**Results for crystals that contain copper: net spin moments per atom**

For 15 crystals that contain copper, the net spin moments per atom were calculated with r2SCAN using VASP 6.6.1. The results are collected in the following table. The geometries were taken from an earlier relaxation carried out with PBE+U. Unlike the other columns, the mean atomic mass is derived from the formula alone and was not calculated.

```
crystal              net moment per atom (μB)  mean atomic mass (u)
Sr2Fe2CuO5 (Immm)                        0.00                  43.0
CrCoCuF6 (P4_2nm)                        0.00                  32.1
Cs2MnCu3O4 (Ibam)                        0.60                  57.5
V4Cu2O11 (C2/m)                          0.00                  29.8
FeCoCuF6 (P321)                          0.27                  32.5
Cs4MnCu3F12 (Im-3m)                      0.34                  50.3
V4Mn3CuO12 (R-3)                         0.90                  31.2
Li3V4CuO12 (C2)                          0.00                  24.0
Li6CrCuF12 (R-3)                         0.05                  19.3
KNiCu2F7 (C2/c)                          0.00                  32.5
VAl3Cu3O8 (R-3m)                         0.07                  30.0
FeCuAsO4 (Pnma)                          0.00                  36.9
Cr4Co3CuO12 (R3)                         0.65                  32.0
LiVCu2O3 (Pnnm)                          0.00                  33.3
NiCu3O4 (Pmn2_1)                         0.29                  39.2
```

- Although the mean atomic mass is almost identical for KNiCu2F7 (32.5 u) and Cr4Co3CuO12 (32.0 u), the net spin moment per atom is 0.00 μB for the former and 0.65 μB for the latter.
- Sorting the crystals by mean atomic mass does not bring out any consistent trend in the net spin moment per atom.
- Dividing the table into the 3 crystals that contain manganese and the remainder gives mean net spin moments per atom of 0.61 μB and 0.11 μB, respectively.

These results do not demonstrate that all of the crystals can be made, and some exist only as hypothetical structures.